# Results for crystals that contain sulfur: effective electron mass, effective hole mass and band gap

The table below collects the effective electron mass, effective hole mass and band gap of 6 crystals that contain sulfur, all of which were calculated with BLYP in SIESTA 5.4.2. Before these calculations were carried out, the crystal structures had been relaxed with a different method, PBEsol.

```
crystal,electron mass (mₑ),hole mass (mₑ),band gap (eV)
ZnS (P6_3mc),0.18,0.42,2.54
Zn5Cd3S8 (Cm),0.16,0.44,1.83
Zn3Cd5S8 (Cm),0.15,0.42,1.55
ZnCd7S8 (Cm),0.14,0.38,1.39
CdS (P6_3mc),0.13,0.33,1.35
CaH2CS3Cl (C2/m),0.70,1.12,0.48
```

Of all the crystals listed, ZnS shows the largest band gap (2.54 eV), while the smallest band gap belongs to CaH2CS3Cl (0.48 eV). The effective electron mass offers little guidance as to the band gap here, since the two show no clear connection across the table.